## Maximum shift of a host atom and outward shift of the neighbours across point defects in crystals that contain boron

Below are PET-MAD-S 1.6 values of maximum shift of a host atom and outward shift of the neighbours for 9 point defects in crystals that contain boron, obtained with UPET 0.3.1.

```
crystal,crystal structure,defect,max. shift of a host atom (Å),mean outward shift of neighbours (Å)
GaB2As3,Imm2,"As-on-Ga antisite, cell of 30 atoms",0.07,0.07
CaTiB4C4,P4/m,"B-on-C antisite, cell of 40 atoms",0.17,0.07
WB,I4_1/amd,"B vacancy, cell of 31 atoms",0.03,0.00
W2B,I4/mcm,"W vacancy, cell of 23 atoms",0.10,-0.03
BAsC2,Pmm2,"C-on-B antisite, +1% biaxial strain in the (100) plane, cell of 32 atoms",0.06,-0.06
GaBSb2,P3m1,"Ga vacancy (site 2 of 2), cell of 31 atoms",0.34,-0.31
Ga2InB2Sb5,R3m,"Ga vacancy (site 2 of 2), cell of 29 atoms",0.38,-0.32
GaInBAs3,P3m1,"In vacancy, cell of 23 atoms",0.47,-0.38
B2PN,R3m,"N vacancy, cell of 51 atoms",1.76,-0.40
```

Where the outward shift of the neighbours is larger, the maximum shift of a host atom is usually smaller. Compared with the C-on-B antisite in BAsC2, the B-on-C antisite in CaTiB4C4 has a larger outward shift of the neighbours, 0.07 Å against −0.06 Å, but a larger maximum shift of a host atom, 0.17 Å against 0.06 Å. The maximum shift of a host atom is largest for the N vacancy in B2PN, at 1.76 Å, and smallest for the B vacancy in WB, at 0.03 Å.